### Calculated minimum direct gaps for crystals of space group I-4

The values of minimum direct gaps shown here for 14 crystals of space group I-4 were obtained from calculations with PBEsol, run in CP2K. Before these calculations, all structures were relaxed with r2SCAN. The mean atomic mass in the table comes from the formula of each crystal rather than from the calculations.

| crystal | minimum direct gap (eV) | mean atomic mass (u) |
|---|---|---|
| Hf2SiGeO8 | 4.678 | 48.8 |
| ZrHfTiGeO8 | 3.451 | 43.2 |
| BaZrHfPbO6 | 3.450 | 71.0 |
| Ga2HgSe4 | 0.922 | 93.7 |
| Hf2NbGaO8 | 3.252 | 54.0 |
| ZrHfGe2O8 | 4.160 | 45.2 |
| Zr2GeSnO8 | 3.695 | 41.8 |
| HfGe2SnO8 | 2.356 | 47.5 |
| BaMgZrHfO6 | 3.772 | 52.7 |
| BaCaZrHfO6 | 3.893 | 54.3 |
| BaZrHfSnO6 | 2.668 | 62.2 |
| NaLaHfSnO6 | 3.973 | 55.5 |
| HfTiGe2O8 | 2.659 | 41.6 |
| SiGeSn2O8 | 1.653 | 38.8 |

Among these crystals, Hf2SiGeO8 has the largest minimum direct gap, 4.678 eV, and Ga2HgSe4 has the smallest, 0.922 eV. In this table, minimum direct gap and mean atomic mass show no clear relation to each other. ZrHfTiGeO8 and BaZrHfPbO6 have nearly the same minimum direct gap (3.451 eV and 3.450 eV), yet their mean atomic masses differ clearly: 43.2 u and 71.0 u. Separating the table into crystals that contain hafnium and those that do not gives mean minimum direct gaps of 3.483 eV for the 11 in the first group and 2.090 eV for the rest.